Listed below are the effective hole mass, band gap and electronic permittivity of 11 crystals of space group R3c, as calculated with PBEsol in VASP 6.6.1. The column of mean atomic masses is given by the formula of each crystal rather than by the calculations.

| crystal | hole mass (mₑ) | mean atomic mass (u) | band gap (eV) | electronic relative permittivity |
|---|---|---|---|---|
| Ag3PS3 | 0.518 | 64 | 0.983 | 8.956 |
| CsPbF3 | 0.545 | 79 | 3.234 | 3.027 |
| Au3AsS3 | 0.752 | 109 | 1.174 | 12.004 |
| CsGeF3 | 1.171 | 53 | 4.096 | 2.600 |
| AlGaO3 | 1.481 | 29 | 3.926 | 3.801 |
| AgNbO3 | 1.668 | 50 | 1.778 | 7.254 |
| MgSiO3 | 1.764 | 20 | 5.408 | 3.352 |
| ZnSiO3 | 1.998 | 28 | 3.668 | 4.024 |
| YInO3 | 2.012 | 50 | 2.656 | 4.507 |
| YGaO3 | 2.412 | 41 | 3.787 | 4.521 |
| ZnGeO3 | 2.445 | 37 | 1.661 | 4.793 |

An inverse relation between band gap and electronic permittivity is seen: the crystals with a larger band gap mostly show a lower electronic permittivity. The tendency does not hold for AlGaO3 and CsPbF3. With a band gap of 3.926 eV, AlGaO3 exceeds CsPbF3 (3.234 eV), but its electronic permittivity, 3.801, is higher than that of CsPbF3, 3.027.